On the maximum zone-centre phonon frequency without LO shift, volume per atom and minimum optical phonon frequency of crystals that contain gallium

Calculations with optB88-vdW in CP2K 2026.2 were made for 8 crystals that contain gallium, and the maximum zone-centre phonon frequency without LO shift, volume per atom and minimum optical phonon frequency obtained from them are listed below. No calculation was needed for the mean atomic mass, which was obtained from the formula of each crystal.

```
crystal,structure,mean atomic mass (u),"max. phonon at Γ, no LO shift (cm⁻¹)",volume per atom (Å³),min. optical phonon at Γ (cm⁻¹)
Li2GaInS4,I-4,40.83,405.2,21.8,100.9
AlGaSbAs,Pmm2,73.35,333.2,27.0,81.7
GaIn2P3,Imm2,65.38,355.9,24.7,57.8
Al3Ga2As5,R3m,59.50,372.7,23.8,48.7
GaSb2,Pa-3,104.41,193.6,28.4,44.3
AlGaInSb3,P3m1,96.13,300.5,32.6,37.3
GaInSe2,P6_3mc,85.62,245.6,28.3,-31.4
GaInS2,P6_3mc,62.17,314.0,24.7,-84.9
```

The highest maximum zone-centre phonon frequency without LO shift in the table was that of Li2GaInS4, 405.2 cm⁻¹, and the lowest was that of GaSb2, 193.6 cm⁻¹. In most cases, a crystal with a higher mean atomic mass than another had a lower maximum zone-centre phonon frequency without LO shift.

An exception was found in AlGaSbAs and GaInS2. Although the mean atomic mass was higher for AlGaSbAs (73.35 u) than for GaInS2 (62.17 u), the maximum zone-centre phonon frequency without LO shift of AlGaSbAs was higher: 333.2 cm⁻¹ against 314.0 cm⁻¹. Averaged over the 3 crystals that contain antimony, the maximum zone-centre phonon frequency without LO shift came to 275.8 cm⁻¹, against 338.7 cm⁻¹ for the remaining crystals. Where the table gave a negative phonon frequency, the mode was imaginary in fact. Its presence meant that this form of the structure was not stable. Not all of these crystals were necessarily possible to make. The calculations did not decide this, and some existed only on paper.